We calculated the densities of 7 crystals of space group Fm-3m with PBEsol, using VASP 6.6.1, and collect the values below. Mean atomic masses are taken from the formulas and do not depend on the calculations.

| crystal | density (g/cm³) | mean atomic mass (u) |
|---|---|---|
| AlPb2BiO6 | 9.725 | 74.6 |
| Sr2TiFeO6 | 5.607 | 37.5 |
| K2MgZnH6 | 2.465 | 17.4 |
| Cs2GaCuCl6 | 4.212 | 61.2 |
| HfTaPb2O6 | 10.655 | 87.0 |
| NbIn3 | 8.378 | 109.3 |
| Cs2CuBiCl6 | 4.480 | 75.1 |

As the density grows, the mean atomic mass tends to grow with it, though not in every case. An exception appears between AlPb2BiO6 (density 9.725 g/cm³, mean atomic mass 74.6 u) and NbIn3 (density 8.378 g/cm³, mean atomic mass 109.3 u). The density is higher for AlPb2BiO6, but its mean atomic mass is lower. NbIn3 is less dense than AlPb2BiO6 although its atoms are heavier. The reason is that they take up more room: 21.67 Å³ per atom against 12.74 Å³.